Table of minimum direct gaps, crystals of space group P4/mmm that contain oxygen

For 15 crystals of space group P4/mmm that contain oxygen, the minimum direct gaps were calculated with PBEsol using FLEUR MaX-R8.1. The results are collected in the following table. The column for mean atomic mass requires no calculation of the kind described above. It is determined by the formula.

| crystal | mean atomic mass (u) | minimum direct gap (eV) |
|---|---|---|
| KLaTi2O6 | 37.0 | 2.030 |
| BaSr2Ti3O9 | 40.0 | 2.079 |
| NaTi2BiO6 | 42.4 | 2.332 |
| K2TaNbO6 | 44.8 | 1.970 |
| LaYGa2O6 | 46.3 | 3.490 |
| Sr2ZrSnO6 | 48.1 | 3.731 |
| SrTi2PbO6 | 48.7 | 2.051 |
| TiSn3O6 | 50.0 | 1.254 |
| HfGe2SnO6 | 53.8 | 1.643 |
| Ba2TaAlO6 | 57.9 | 1.293 |
| NaLaHf2O6 | 61.5 | 3.647 |
| BaCaHf2O6 | 63.0 | 3.683 |
| Ba2ZrPbO6 | 66.9 | 0.889 |
| SrHfSnPbO6 | 68.8 | 2.361 |
| Hf2SnPbO6 | 77.9 | 1.973 |

Of the crystals in the table, Sr2ZrSnO6 has the largest minimum direct gap (3.731 eV) and Ba2ZrPbO6 the smallest (0.889 eV). No clear relation between the minimum direct gap and the mean atomic mass is apparent in this table. With values of 1.970 eV and 1.973 eV, K2TaNbO6 and Hf2SnPbO6 hardly differ in minimum direct gap. Their mean atomic mass, however, is 44.8 u and 77.9 u respectively. Of the crystals in the table, 3 contain lanthanum. Their mean minimum direct gap is 3.056 eV, while that of the other crystals is 2.105 eV. The calculations say nothing about whether all of these crystals can be made. Some of them have not been made and exist only as proposals.